We start from 6 crystals that contain niobium. For each of them the table gives the mean nearest-neighbour distance, elastic constant C11 and elastic constant C12, calculated at the PBEsol level with VASP 6.6.1.

```
crystal    structure  mean nearest-neighbour distance (Å)  C11 (GPa)  C12 (GPa)
ZrNb2    cubic Laves                                 2.90      185.1     132.02
NbAs2         I4/mmm                                 2.75      270.1     110.58
LiNbS2      P6_3/mmc                                 2.49      204.6      54.07
TaNbN         P4/nmm                                 2.20      465.6     183.70
TaNbC           P3m1                                 2.18      465.0     158.99
NbSiC2          P3m1                                 1.96      349.6     126.67
```

In most cases, the crystal with the larger mean nearest-neighbour distance has the lower elastic constant C11. The tendency does not hold for TaNbN and NbSiC2. The mean nearest-neighbour distance of TaNbN is larger, 2.20 Å against 1.96 Å, but its elastic constant C11, 465.6 GPa, is higher than that of NbSiC2, 349.6 GPa. The mean nearest-neighbour distance is largest for ZrNb2, at 2.90 Å, and smallest for NbSiC2, at 1.96 Å.